## Films with (11-20) faces and their computed ionisation energy and band gap

I calculated the ionisation energy and band gap of 6 films with (11-20) faces with BEEF-vdW, using VASP 6.6.1, and put the results in the table below. I took the crystal structures from an earlier relaxation with HSE06 and did not relax them again.

| crystal | crystal structure | film | ionisation energy (eV) | band gap (eV) |
|---|---|---|---|---|
| La2MgHfO6(11-20) | R-3 | 5.7 Å | 5.803 | 3.264 |
| AlBPN(11-20) | P3m1 | 4.7 Å | 5.660 | 1.552 |
| KZnP(11-20) | P6_3/mmc | 8.1 Å | 3.993 | 1.238 |
| In4AsP3(11-20) | R3m | 10.5 Å | 5.356 | 0.991 |
| InHgPSe(11-20) | R3m | 10.5 Å | 5.563 | 0.804 |
| Mg3N2(11-20) | R-3c | 8.1 Å | 3.191 | 0.400 |

Crystals with a larger band gap mostly have a higher ionisation energy as well, though not in every case. One case that doesn't fit is KZnP(11-20) compared with InHgPSe(11-20). The band gap of KZnP(11-20) is 1.238 eV and that of InHgPSe(11-20) is 0.804 eV, but the ionisation energy of KZnP(11-20) (3.993 eV) is lower than the 5.563 eV of InHgPSe(11-20).